Calculated volumes per atom for crystals that contain tantalum

We use SIESTA to calculate, with PBE, the volumes per atom of 16 crystals that contain tantalum. The table collects the results. Unlike the other columns, the mean atomic mass is not a calculated result but follows from the formula.

```
crystal        structure  volume per atom (Å³)  mean atomic mass (u)
LaTaPb2O6           Amm2                18.451                    83
TaBO4           I4_1/amd                 9.057                    43
TaZn2        cubic Laves                14.787                   104
TaVN              P4/nmm                11.788                    82
KTaO3                R-3                15.658                    54
Ta3Ni         Cu3Au type                16.514                   150
Hf4TaNb3Re4         P2/m                18.670                   160
Ta2NbCN2            Amm2                11.803                    82
TaSiC2            P6_3mc                12.560                    58
TaWO4            P-42_1m                11.720                    71
TaAs             WC type                17.774                   128
ZrTa2N3            P-6m2                11.461                    83
TaMnAlRu           F-43m                14.225                    91
TaNbC               P3m1                14.054                    95
TaIr3O8             Cmmm                11.220                    74
TaNb4C5             Amm2                11.652                    61
```

- The mean atomic mass and the volume per atom mostly go up together in this table.
- Compare ZrTa2N3 and KTaO3. The mean atomic mass of ZrTa2N3 is higher, 83 u against 54 u, but its volume per atom is smaller: 11.461 Å³ against 15.658 Å³.
- The mean volume per atom comes to 11.684 Å³ for the 3 crystals that contain nitrogen, against 14.334 Å³ for the rest.